### Elastic constant C44, elastic constant C11 and formation energy of crystals of space group P-3m1

I ran r2SCAN calculations in VASP 6.6.1 for 8 crystals of space group P-3m1, and the table gives the resulting elastic constant C44, elastic constant C11 and formation energy.

| crystal | C44 (GPa) | C11 (GPa) | formation energy (eV/atom) |
|---|---|---|---|
| SrCd2Sb2 | 14.81 | 83.14 | -0.648 |
| CaMg2Sb2 | 30.26 | 86.74 | -0.880 |
| SrCd2P2 | 33.73 | 120.57 | -0.739 |
| Cd3SeS2 | 38.52 | 127.02 | -0.684 |
| SrSi2Ge2 | 47.86 | 92.56 | -0.128 |
| Ta2NbP3 | 136.60 | 304.68 | -0.549 |
| AlIn2N3 | 115.72 | 380.61 | -0.330 |
| Sc2AlN3 | 149.71 | 457.53 | -1.898 |

Crystals with a higher elastic constant C44 mostly had a higher elastic constant C11 as well. One exception was SrSi2Ge2: its elastic constant C44 was higher than that of SrCd2P2 (47.86 GPa against 33.73 GPa), yet its elastic constant C11 was lower (92.56 GPa against 120.57 GPa). The 3 crystals that contain strontium had a mean elastic constant C11 of 98.76 GPa, against 271.32 GPa for the rest. Sc2AlN3 had the highest elastic constant C11 in the table (457.53 GPa), and SrCd2Sb2 had the lowest elastic constant C11 (83.14 GPa).